# Table of lattice parameter a and formation energy for crystals of space group Fm-3m that contain iodine

Using the unnamed code, I obtained the lattice parameter a and formation energy of 10 crystals of space group Fm-3m that contain iodine at the PBEsol level. These calculated values are listed in the table. The mean atomic mass column requires no calculation, as it is determined by the formula of each crystal.

| crystal | a (Å) | formation energy (eV/atom) | mean atomic mass (u) |
|---|---|---|---|
| Cs2ZrI6 | 11.5307 | -1.4786 | 124.27 |
| Na6CdI8 | 12.7476 | -1.2872 | 84.37 |
| Cs2SnI6 | 11.5489 | -1.1357 | 127.33 |
| Cs2GePbI6 | 12.0805 | -1.1006 | 130.71 |
| Rb2SnI6 | 11.4599 | -1.0720 | 116.78 |
| Cs2InAgI6 | 11.7057 | -1.0543 | 124.99 |
| Cs2PdI6 | 11.1724 | -1.0262 | 125.96 |
| Rb2PdI6 | 11.0427 | -0.9747 | 115.42 |
| Cs2WI6 | 11.2378 | -0.9190 | 134.56 |
| Na2PdI6 | 10.8442 | -0.7431 | 101.53 |

- The formation energy ranges from -1.4786 eV/atom for Cs2ZrI6 to -0.7431 eV/atom for Na2PdI6.
- Crystals with a larger lattice parameter a tend to have a lower formation energy, although the trend is not strict.
- The trend breaks down for Cs2GePbI6 relative to Cs2ZrI6. Its lattice parameter a is larger, at 12.0805 Å against 11.5307 Å, but its formation energy is higher, at -1.1006 eV/atom against -1.4786 eV/atom.